### Calculated band gap on the k-point mesh and net spin moment per atom of crystals of four elements

For 11 crystals of four elements, the band gap on the k-point mesh and net spin moment per atom were calculated with PBE+U using VASP, and the results are collected in the table below. A gap below 0.1 eV counts as zero.

```json
[
  {"crystal": "TlCdFeF6 (P-31c)", "gap on the k-point mesh (eV)": 2.7, "net moment per atom (μB)": 0.000},
  {"crystal": "Sr2CaMn3O6 (Fmmm)", "gap on the k-point mesh (eV)": 0.8, "net moment per atom (μB)": 0.000},
  {"crystal": "NaV6Cu2O12 (P-3)", "gap on the k-point mesh (eV)": 0.0, "net moment per atom (μB)": 0.429},
  {"crystal": "GdFe6SiGe5 (Cmcm)", "gap on the k-point mesh (eV)": 0.0, "net moment per atom (μB)": 0.298},
  {"crystal": "LiVFeF6 (P4_2nm)", "gap on the k-point mesh (eV)": 2.3, "net moment per atom (μB)": 0.000},
  {"crystal": "CoAg2PdF7 (Imma)", "gap on the k-point mesh (eV)": 0.0, "net moment per atom (μB)": 0.250},
  {"crystal": "LiNi6Ag2F18 (P321)", "gap on the k-point mesh (eV)": 0.0, "net moment per atom (μB)": 0.111},
  {"crystal": "BaInCoO4 (P2_12_12_1)", "gap on the k-point mesh (eV)": 1.6, "net moment per atom (μB)": 0.000},
  {"crystal": "FeCu2AgF7 (C2/c)", "gap on the k-point mesh (eV)": 0.5, "net moment per atom (μB)": 0.000},
  {"crystal": "Li5Fe2Ni5O12 (C2)", "gap on the k-point mesh (eV)": 0.0, "net moment per atom (μB)": 0.708},
  {"crystal": "Li3YV4O12 (P1)", "gap on the k-point mesh (eV)": 1.0, "net moment per atom (μB)": 0.100}
]
```

On the whole, the band gap on the k-point mesh is smaller where the net spin moment per atom is larger. The tendency does not hold for Li3YV4O12 and FeCu2AgF7. The net spin moment per atom is 0.100 μB for Li3YV4O12 and 0.000 μB for FeCu2AgF7, but the band gap on the k-point mesh of Li3YV4O12, 1.0 eV, is larger than the 0.5 eV of FeCu2AgF7.